For 11 crystals of three elements, the table gives the minimum direct gaps. These are calculated values, obtained with HSE06 in the unnamed plane-wave code. The atomic positions and cell shapes come from an earlier relaxation with rVV10. Note the difference in origin: the mean atomic mass follows from the formula, while the other values were calculated.

```
crystal,structure,mean atomic mass (u),minimum direct gap (eV)
WMo3O12,Pm,41.48,3.58
SiGeP2,P3m1,40.67,1.84
Ti3WTe8,P-6m2,112.35,1.04
ScB2N3,Amm2,18.10,1.95
ZrSn3S8,P-3m1,58.65,2.24
In2SiS3,P-1,58.98,2.37
ZrPtS4,P2/m,69.09,1.69
Mo3Te5Se,R3,111.65,0.81
Sc2GeTe4,R-3m,96.13,1.53
Mo2TeS3,P3m1,69.28,1.15
GeBi4Te7,P-3m1,150.15,0.75
```

On the whole, the mean atomic mass is lower where the minimum direct gap is larger, although this is a tendency and not a strict rule. One exception: In2SiS3 has a larger minimum direct gap than SiGeP2 (2.37 eV against 1.84 eV), while its mean atomic mass is higher (58.98 u against 40.67 u). The minimum direct gap is largest for WMo3O12, at 3.58 eV, and smallest for GeBi4Te7, at 0.75 eV.